## Germanium-doped crystals: calculated change in volume per atom and distance to the site's neighbours

Using UPET 0.3.1 at the PET-OMat-S level, we calculated the change in volume per atom and distance to the site's neighbours of 11 germanium-doped crystals. The results are tabulated below.

```
crystal    crystal structure                      defect  change in volume (%)  mean distance to neighbours (Å)
Co                       fcc  Ge-doped, cell of 27 atoms                   0.7                            2.539
Al6AsP5                   Cm  Ge-doped, cell of 36 atoms                   1.2                            2.433
Al5Mo                   R-3c  Ge-doped, cell of 36 atoms                   0.2                            2.813
GaAlAs2               Pmn2_1  Ge-doped, cell of 32 atoms                   0.3                            2.446
ZnS                      R3m  Ge-doped, cell of 40 atoms                   1.1                            2.462
GaP                 wurtzite  Ge-doped, cell of 36 atoms                   0.9                            2.408
Ca2In2O5                Ima2  Ge-doped, cell of 36 atoms                  -0.8                            1.820
Nb3Al                  Pm-3n  Ge-doped, cell of 32 atoms                  -0.3                            2.907
Si2N2O                Cmc2_1  Ge-doped, cell of 30 atoms                   1.3                            1.817
Al5GaAs6                Pmm2  Ge-doped, cell of 48 atoms                   0.2                            2.440
Ti4Bi2O11               C2/m  Ge-doped, cell of 51 atoms                   0.0                            2.350
```

The distance to the site's neighbours ranges from 1.817 Å for Ge-doped Si2N2O to 2.907 Å for Ge-doped Nb3Al. There is no obvious connection between the distance to the site's neighbours and the change in volume per atom of these crystals.